Below are the density of states near the Fermi level and volume per atom for 8 crystals of two elements. All values were calculated with LDA using CP2K 2026.2.

| crystal | DOS within 0.2 eV of the Fermi level (states/eV per atom) | volume per atom (Å³) |
|---|---|---|
| NiSe (P4/nmm) | 0.96 | 16.11 |
| AlMo3 (Immm) | 0.72 | 14.80 |
| VAs (NiAs type) | 0.66 | 14.30 |
| MnB (Pnma) | 0.49 | 7.87 |
| NiGe (P2_13) | 0.37 | 12.20 |
| Al2Cu (antifluorite) | 0.27 | 15.23 |
| LaTe3 (Cmcm) | 0.27 | 31.18 |
| TiSi2 (Cmcm) | 0.26 | 13.64 |

For these crystals, the volume per atom does not follow the density of states near the Fermi level in any clear way.